Crystals of space group P6_3/mmc: density and volume per atom

The following table collects density and volume per atom for 17 crystals of space group P6_3/mmc. These are calculated values, obtained with PBEsol using GPAW. The column with the mean atomic mass is not calculated. Its values follow from the formula of each crystal.

```json
[
  {"crystal": "TaMoN2", "mean atomic mass (u)": 76.23, "density (g/cm³)": 12.42, "volume per atom (Å³)": 10.19},
  {"crystal": "CO2", "mean atomic mass (u)": 14.67, "density (g/cm³)": 2.33, "volume per atom (Å³)": 10.48},
  {"crystal": "TiBeSi", "mean atomic mass (u)": 28.32, "density (g/cm³)": 3.78, "volume per atom (Å³)": 12.44},
  {"crystal": "Nb4AlC3", "mean atomic mass (u)": 54.33, "density (g/cm³)": 7.12, "volume per atom (Å³)": 12.68},
  {"crystal": "TiNb2AlC2", "mean atomic mass (u)": 47.45, "density (g/cm³)": 6.15, "volume per atom (Å³)": 12.82},
  {"crystal": "TaC", "mean atomic mass (u)": 96.48, "density (g/cm³)": 12.41, "volume per atom (Å³)": 12.90},
  {"crystal": "LiAg3", "mean atomic mass (u)": 82.64, "density (g/cm³)": 8.55, "volume per atom (Å³)": 16.05},
  {"crystal": "LiGaAs", "mean atomic mass (u)": 50.53, "density (g/cm³)": 4.93, "volume per atom (Å³)": 17.04},
  {"crystal": "OsSi", "mean atomic mass (u)": 109.16, "density (g/cm³)": 10.57, "volume per atom (Å³)": 17.15},
  {"crystal": "HfTi3", "mean atomic mass (u)": 80.52, "density (g/cm³)": 7.44, "volume per atom (Å³)": 17.97},
  {"crystal": "Hf2S", "mean atomic mass (u)": 129.68, "density (g/cm³)": 11.39, "volume per atom (Å³)": 18.90},
  {"crystal": "LiAuSe", "mean atomic mass (u)": 94.29, "density (g/cm³)": 7.99, "volume per atom (Å³)": 19.59},
  {"crystal": "ZrCd2", "mean atomic mass (u)": 105.35, "density (g/cm³)": 8.62, "volume per atom (Å³)": 20.28},
  {"crystal": "SiGe", "mean atomic mass (u)": 50.36, "density (g/cm³)": 3.91, "volume per atom (Å³)": 21.40},
  {"crystal": "NaBeSb", "mean atomic mass (u)": 51.25, "density (g/cm³)": 3.77, "volume per atom (Å³)": 22.60},
  {"crystal": "MgCl2", "mean atomic mass (u)": 31.74, "density (g/cm³)": 2.07, "volume per atom (Å³)": 25.51},
  {"crystal": "Cs3AuTe", "mean atomic mass (u)": 144.66, "density (g/cm³)": 3.97, "volume per atom (Å³)": 60.57}
]
```

There is a tendency in the table for the density to be higher where the mean atomic mass is higher. Cs3AuTe and TaMoN2 are one example that goes against this tendency. Cs3AuTe has the higher mean atomic mass (144.66 u against 76.23 u), but its density is lower: 3.97 g/cm³ against 12.42 g/cm³. Why is Cs3AuTe the less dense crystal when its atoms are heavier? Density equals the mean atomic mass divided by the volume per atom, and in Cs3AuTe each atom has more room: 60.57 Å³ compared with 10.19 Å³ for TaMoN2. That accounts for it. Of all the crystals listed, TaMoN2 has the highest density, at 12.42 g/cm³. The lowest density belongs to MgCl2, at 2.07 g/cm³.